We look at 11 point defects in crystals that contain tellurium in this table. The defect formation energy and outward shift of the neighbours were calculated with MACE-MPA-0+D3(BJ), using MACE.

```
crystal       crystal structure                                                                               defect  defect formation energy (eV)  mean outward shift of neighbours (Å)
Ga4TeSe3                   P3m1                                                  Se-on-Te antisite, cell of 32 atoms                          -0.7                                -0.065
Bi4Te3S3                   C2/m                                     S-on-Te antisite (3-fold site), cell of 30 atoms                          -0.2                                -0.067
Cd5Te2SeS2                  R3m                                     Se-on-S antisite (site 1 of 2), cell of 30 atoms                           0.1                                 0.085
Te                           C2  Te vacancy (site 2 of 2), −2% biaxial strain in the (11-20) plane, cell of 23 atoms                           0.6                                -0.084
WMoTe2S2                   P3m1                                    Te-on-S antisite (next to 3 Mo), cell of 24 atoms                           0.9                                 0.058
GaTe                       C2/m                                    Ga-on-Te antisite (site 2 of 3), cell of 36 atoms                           1.0                                -0.149
BiSb3Te6                    R3m                                           Sb vacancy (site 1 of 3), cell of 29 atoms                           1.1                                -0.080
Bi2Sb2Te3Se3               C2/m                                                  Te-on-Bi antisite, cell of 30 atoms                           1.2                                -0.030
BiSbTe2Se                   R3m                                 Sb vacancy (next to 3 Se and 3 Te), cell of 29 atoms                           1.2                                 0.067
Sb4Te3S3                     P1                                           Te vacancy (site 3 of 3), cell of 39 atoms                           1.3                                -0.144
Ga4TeSe2S                  P3m1                                    Ga-on-Se antisite (site 1 of 2), cell of 32 atoms                           2.5                                 0.193
```

The defect formation energy and the outward shift of the neighbours do not follow each other in any clear way in this set. A note on the defects: they carry no charge, and their energies assume atoms are exchanged with the pure elements.